The table below lists the mean nearest-neighbour distance, minimum direct gap and ionisation energy of 11 films that contain oxygen, calculated with PBE in VASP.

| crystal | crystal structure | film | mean nearest-neighbour distance (Å) | minimum direct gap (eV) | ionisation energy (eV) |
|---|---|---|---|---|---|
| ZnBeO2(110) | I-42d | 6.1 Å | 1.675 | 2.89 | 6.214 |
| LiO(11-20) | P6_3/mmc | 4.7 Å | 1.730 | 1.94 | 4.424 |
| CaV2O6(010) | C2/m | 7.3 Å | 1.764 | 2.90 | 7.225 |
| MgSiO3(001) | Pnma | 4.8 Å | 1.783 | 3.38 | 6.014 |
| TaAlO4(001) | P2/c | 4.9 Å | 1.841 | 2.72 | 6.767 |
| Nb2O5(010) | Pmmn | 6.5 Å | 1.870 | 2.80 | 5.830 |
| LaTi2TaO8(100) | I-4m2 | 10.6 Å | 1.877 | 2.78 | 6.701 |
| ZrTiO4(100) | I-4m2 | 7.8 Å | 1.920 | 3.18 | 6.798 |
| HfO2(100) | I4_1/amd | 6.0 Å | 1.989 | 4.17 | 6.448 |
| SnO2(110) | I-42d | 10.3 Å | 1.990 | 1.71 | 7.784 |
| LaLuO3(11-20) | P3m1 | 3.8 Å | 2.145 | 3.06 | 4.571 |

With a mean nearest-neighbour distance of 2.145 Å, LaLuO3(11-20) stands at the top of the set. ZnBeO2(110) stands at the bottom, with 1.675 Å. The data do not indicate a systematic dependence of the mean nearest-neighbour distance on the ionisation energy.